Table of volume per atom, maximum zone-centre phonon frequency without LO shift and formation energy for crystals that contain lithium

For 19 crystals that contain lithium, the table gives the volume per atom, maximum zone-centre phonon frequency without LO shift and formation energy, all calculated in SevenNet at the SevenNet-l3i5+D3(BJ) level.

| crystal | volume per atom (Å³) | max. phonon at Γ, no LO shift (cm⁻¹) | formation energy (eV/atom) |
|---|---|---|---|
| Li2TaNbO6 (C2) | 11.898 | 742.6 | -2.564 |
| LiTaNbAgO6 (R3) | 12.297 | 750.0 | -2.209 |
| LiBiSCl2 (Cmcm) | 21.297 | 442.1 | -1.227 |
| LiScH2F2 (R3m) | 10.386 | 1378.0 | -1.846 |
| Li2BiCl5 (I4/m) | 23.907 | 488.2 | -1.484 |
| CaLiGaAs2 (P3m1) | 20.500 | 361.7 | -0.795 |
| Li3AgH4 (R-3m) | 8.555 | 1187.8 | -0.237 |
| KLiTa2O6 (R3) | 12.385 | 926.0 | -2.686 |
| Na3LiS4 (P-3m1) | 19.401 | 407.1 | -0.963 |
| Li2SbOF5 (P3_1) | 10.948 | 844.3 | -2.501 |
| LiN3 (R-3m) | 10.883 | 2270.4 | -0.270 |
| Li2TaOF5 (P3_1) | 10.986 | 902.7 | -3.126 |
| LiBiO2 (R-3m) | 13.214 | 456.8 | -1.420 |
| NaLiAl2O4 (C2/m) | 8.817 | 686.6 | -2.725 |
| NaLiNbSbO6 (R3) | 11.311 | 845.0 | -2.087 |
| Li2MgTa2O7 (I4/mmm) | 11.577 | 815.0 | -2.569 |
| NaLiTa2S6 (R32) | 19.743 | 480.4 | -1.036 |
| Li2C2SN2O (Pm) | 14.736 | 2235.0 | -0.732 |
| Li2MgSb2O7 (I4/mmm) | 11.471 | 835.7 | -1.740 |

The volume per atom ranges from 8.555 Å³ for Li3AgH4 up to 23.907 Å³ for Li2BiCl5. There is a general tendency here: the volume per atom is mostly smaller where the maximum zone-centre phonon frequency without LO shift is higher. Li2C2SN2O doesn't follow this tendency: its maximum zone-centre phonon frequency without LO shift is higher than that of NaLiAl2O4 (2235.0 cm⁻¹ against 686.6 cm⁻¹), yet its volume per atom is larger (14.736 Å³ against 8.817 Å³). The mean volume per atom is 19.473 Å³ across the 3 crystals that contain bismuth, compared with 12.868 Å³ across the others.